# Computed formation energy, volume per atom, minimum optical phonon frequency and maximum zone-centre phonon frequency without LO shift: crystals that contain gallium

For this exercise we took 14 crystals that contain gallium and calculated their formation energy, volume per atom, minimum optical phonon frequency and maximum zone-centre phonon frequency without LO shift with PET-OMAD-S, using UPET 0.3.1. The results are in the table.

```
crystal            formation energy (eV/atom)  volume per atom (Å³)  min. optical phonon at Γ (cm⁻¹)  max. phonon at Γ, no LO shift (cm⁻¹)
ScAl2GaN4 (P2/m)                       -1.205                  9.31                           155.41                                688.39
Ga2AsN (P-4m2)                         -0.166                 16.42                           109.12                                470.95
AlGa2In3N6 (P31m)                      -0.377                 13.26                           107.20                                688.47
AlGa (R-3m)                             0.019                 16.67                            95.82                                248.49
YAl2Ga3N6 (Cm)                         -0.982                 12.00                            90.30                                743.57
Li2AlGa2As (P3m1)                      -0.272                 17.60                            76.65                                341.92
AlGaInP3 (Imm2)                        -0.376                 21.89                            67.89                                421.61
Ga3As2P (I-4m2)                        -0.336                 21.80                            66.42                                341.00
AlGaInAs3 (Imm2)                       -0.298                 24.53                            53.85                                352.60
Ga2In3As3P2 (R3m)                      -0.234                 24.91                            33.59                                344.00
GaP (P4_2/mnm)                         -0.321                 21.18                            30.93                                382.72
Ga6InSb7 (R3m)                         -0.108                 29.37                            23.02                                214.57
Ga5Sb4N (P4/mmm)                        0.321                 21.58                          -194.12                                645.59
YGa2InN4 (Cm)                          -0.453                 11.74                          -243.33                                612.55
```

The largest volume per atom in the table belonged to Ga6InSb7, with 29.37 Å³, and the smallest to ScAl2GaN4, with 9.31 Å³. When we sorted the crystals by maximum zone-centre phonon frequency without LO shift, the volume per atom mostly went the other way: where the maximum zone-centre phonon frequency without LO shift was higher, the volume per atom was usually smaller.

Not all crystals followed this. Compared with AlGa, AlGaInP3 had a higher maximum zone-centre phonon frequency without LO shift, 421.61 cm⁻¹ against 248.49 cm⁻¹, and still a larger volume per atom, 21.89 Å³ against 16.67 Å³. We split the table into two groups. The 6 crystals that contain nitrogen had a mean volume per atom of 14.05 Å³, and the rest had a mean of 22.24 Å³. The table showed phonon frequencies, and a few of them were negative. A negative value here was the usual way to write an imaginary frequency, and it meant that this form of the structure was not stable. We should add that not every crystal in this list is known to be makeable. Calculations like ours do not show this, and some of the crystals exist only on paper.